### Crystals that contain tin: calculated volume per atom, density and formation energy

Calculated values of the volume per atom, density and formation energy are presented for 9 crystals that contain tin. The calculations were carried out with VASP at the PBE level. Unlike the other columns, the mean atomic mass is determined by the formula and not by calculation.

```json
[
  {"crystal": "Si4SnC5", "structure": "R3m", "mean atomic mass (u)": 29, "volume per atom (Å³)": 11.607, "density (g/cm³)": 4.2, "formation energy (eV/atom)": 0.05},
  {"crystal": "Ge3Sn3N8", "structure": "C2", "mean atomic mass (u)": 49, "volume per atom (Å³)": 13.389, "density (g/cm³)": 6.1, "formation energy (eV/atom)": 0.21},
  {"crystal": "Mg2Zn2SnO5", "structure": "R3m", "mean atomic mass (u)": 38, "volume per atom (Å³)": 13.441, "density (g/cm³)": 4.7, "formation energy (eV/atom)": -1.77},
  {"crystal": "TaSn2SbO6", "structure": "I4/m", "mean atomic mass (u)": 64, "volume per atom (Å³)": 14.629, "density (g/cm³)": 7.2, "formation energy (eV/atom)": -1.60},
  {"crystal": "Cu3Sn", "structure": "Pmmn", "mean atomic mass (u)": 77, "volume per atom (Å³)": 14.631, "density (g/cm³)": 8.8, "formation energy (eV/atom)": 0.01},
  {"crystal": "SrLa2SnO6", "structure": "R32", "mean atomic mass (u)": 58, "volume per atom (Å³)": 18.206, "density (g/cm³)": 5.3, "formation energy (eV/atom)": -2.56},
  {"crystal": "CuSn5O6", "structure": "Cm", "mean atomic mass (u)": 63, "volume per atom (Å³)": 18.814, "density (g/cm³)": 5.5, "formation energy (eV/atom)": -1.13},
  {"crystal": "BaSnO2", "structure": "R3m", "mean atomic mass (u)": 72, "volume per atom (Å³)": 21.851, "density (g/cm³)": 5.5, "formation energy (eV/atom)": -1.81},
  {"crystal": "SiSn7", "structure": "P-43m", "mean atomic mass (u)": 107, "volume per atom (Å³)": 34.398, "density (g/cm³)": 5.2, "formation energy (eV/atom)": 0.06}
]
```

On the whole, the data show a positive tendency, with a higher mean atomic mass mostly found alongside a larger volume per atom. SrLa2SnO6 and TaSn2SbO6 run counter to this tendency. The volume per atom of SrLa2SnO6 (18.206 Å³) exceeds that of TaSn2SbO6 (14.629 Å³), whereas the mean atomic mass of SrLa2SnO6 (58 u) is lower than that of TaSn2SbO6 (64 u). The volume per atom is largest for SiSn7, at 34.398 Å³, and smallest for Si4SnC5, at 11.607 Å³.